### Screening of crystals that contain calcium by band gaps

For this screening we calculated the band gaps of 16 crystals that contain calcium using LDA (VWN) as implemented in FLEUR, and the results are collected in the table. All calculations start from structures relaxed earlier with PBEsol. The column with the mean atomic mass needs no calculation, since it follows from the chemical formula.

| crystal | mean atomic mass (u) | band gap (eV) |
|---|---|---|
| CaBi3 (Cu3Au type) | 167 | 0.00 |
| CaMnBi2 (P4/nmm) | 128 | 0.00 |
| CaAuSb (P6_3/mmc) | 120 | 0.00 |
| CaMg2Bi2 (P-3m1) | 101 | 0.48 |
| Sr2CaBiN (P4/mmm) | 88 | 0.00 |
| Ca2TeSe (P4mm) | 72 | 1.33 |
| CaFe2As2 (I4/mmm) | 60 | 0.00 |
| CaNb2PbO6 (P4/mmm) | 53 | 0.00 |
| Sr2CaWO6 (Fm-3m) | 50 | 2.73 |
| BaCaZr2O6 (Cmmm) | 46 | 3.09 |
| CaTi2PbO6 (P4/mmm) | 44 | 1.87 |
| Ca3GeO (Pm-3m) | 42 | 0.00 |
| CaSnO3 (R-3) | 41 | 3.02 |
| SrCaO2 (P4/mmm) | 40 | 3.17 |
| Ca2NCl (R-3m) | 32 | 2.19 |
| Ca2ZrTiO6 (P4/mmm) | 32 | 2.35 |

The 8 crystals that contain oxygen have a mean band gap of 2.03 eV, compared with 0.50 eV for the rest. On the whole, the mean atomic mass and the band gap run against each other: where the mean atomic mass is higher, the band gap tends to be smaller. Not every crystal fits, though. Ca2TeSe has a mean atomic mass of 72 u against 42 u for Ca3GeO, but its band gap, at 1.33 eV, is larger than the 0.00 eV of Ca3GeO.